We calculated the effective hole mass and minimum direct gap of 7 crystals that contain scandium with TASK as implemented in VASP, and the table that follows reports the values obtained. All calculations start from crystal structures that had been relaxed beforehand with r2SCAN. The column giving the mean atomic mass is determined by the formula of each crystal rather than by the calculations.

<table>
<tr><th>crystal</th><th>structure</th><th>hole mass (mₑ)</th><th>mean atomic mass (u)</th><th>minimum direct gap (eV)</th></tr>
<tr><td>ScAl5N6</td><td>P-4m2</td><td>1.26</td><td>22</td><td>3.9</td></tr>
<tr><td>ScGa5N6</td><td>P-4m2</td><td>0.69</td><td>40</td><td>3.0</td></tr>
<tr><td>ScInN2</td><td>Pmmn</td><td>0.58</td><td>47</td><td>2.9</td></tr>
<tr><td>ScIn5N6</td><td>P-4m2</td><td>0.57</td><td>59</td><td>0.9</td></tr>
<tr><td>Sc2AlIn2N5</td><td>R3m</td><td>0.57</td><td>42</td><td>2.4</td></tr>
<tr><td>ScAl2CNO</td><td>R-3m</td><td>0.44</td><td>23</td><td>1.2</td></tr>
<tr><td>YScN2</td><td>Pmmn</td><td>0.37</td><td>40</td><td>0.9</td></tr>
</table>

At the upper end of the effective hole mass values stands ScAl5N6 with 1.26 mₑ, and at the lower end stands YScN2 with 0.37 mₑ. The effective hole mass and the minimum direct gap broadly rise together: crystals whose effective hole mass is larger usually also have a larger minimum direct gap.

An exception to the trend appears when ScIn5N6 is compared with ScAl2CNO. The effective hole mass of ScIn5N6, 0.57 mₑ, is larger than that of ScAl2CNO, 0.44 mₑ, and still its minimum direct gap is smaller, 0.9 eV against 1.2 eV. The effective hole mass decreases steadily along ScAl5N6 1.26 mₑ, ScGa5N6 0.69 mₑ, ScIn5N6 0.57 mₑ, a series in which one element descends through its group while the rest of the formula is kept. ScInN2 and ScIn5N6 have nearly the same effective hole mass, 0.58 mₑ and 0.57 mₑ, but clearly different values of minimum direct gap, namely 2.9 eV and 0.9 eV.